# Crystals of three elements: maximum zone-centre phonon frequency without LO shift and minimum optical phonon frequency

Here you will find 8 crystals of three elements, each with its maximum zone-centre phonon frequency without LO shift and minimum optical phonon frequency. None of these values are measured. They come from PET-OMat-S calculations run in UPET.

```
crystal            max. phonon at Γ, no LO shift (cm⁻¹)  min. optical phonon at Γ (cm⁻¹)
LiCuCl2 (P4/mmm)                                 232.49                          -145.11
Co7PdSi4 (Pmm2)                                  438.84                          -122.81
V3CN2 (C2/m)                                     693.15                           -90.18
LuCo3Ag2 (P6/mmm)                                262.14                           -48.78
SnPN3 (Amm2)                                    1057.18                           -48.29
Ge2Sn3Pb (Imm2)                                  209.13                            27.87
Mg2TeS (P3m1)                                    332.96                            58.83
FeCoPt2 (P4/mmm)                                 250.54                           107.10
```

Of the crystals listed, FeCoPt2 has the highest minimum optical phonon frequency (107.10 cm⁻¹) and LiCuCl2 the lowest (-145.11 cm⁻¹). Within this set, there is no clear link between minimum optical phonon frequency and maximum zone-centre phonon frequency without LO shift. The phonon frequencies below follow the usual convention: a negative number denotes an imaginary frequency. Any structure with one is not stable in the form shown.